For 12 sheets that contain iron, the table gives the net spin moment per atom and layer spacing as we calculate them with rev-vdW-DF2, using VASP 6.6.1.

```
crystal       form  net moment per atom (μB)  layer spacing (Å)
FeCuCl4   2 layers                      0.83               5.79
Fe2PBr    2 layers                      1.14               5.81
CdFeCl4   2 layers                      0.67               5.83
ScFeCl6   2 layers                      0.62               5.84
MnFeCl4   2 layers                      1.50               5.86
VFeBr6    2 layers                      0.76               6.00
Fe2AsI    3 layers                      1.16               6.14
Fe2TeSe   2 layers                      0.89               6.20
FeBr2     2 layers                      1.33               6.23
FeCoP2S6  2 layers                      0.50               6.28
MnFeTe2   4 layers                      0.95               6.47
FeTe      4 layers                      0.98               6.53
```

In this table, layer spacing and net spin moment per atom show no clear relation. FeCoP2S6 gives the smallest net spin moment per atom we find in this table, 0.50 μB, while MnFeCl4 gives the largest net spin moment per atom, 1.50 μB. The layer spacing of Fe2PBr is 5.81 Å and that of CdFeCl4 is 5.83 Å, almost the same, yet the net spin moment per atom differs clearly, 1.14 μB against 0.67 μB.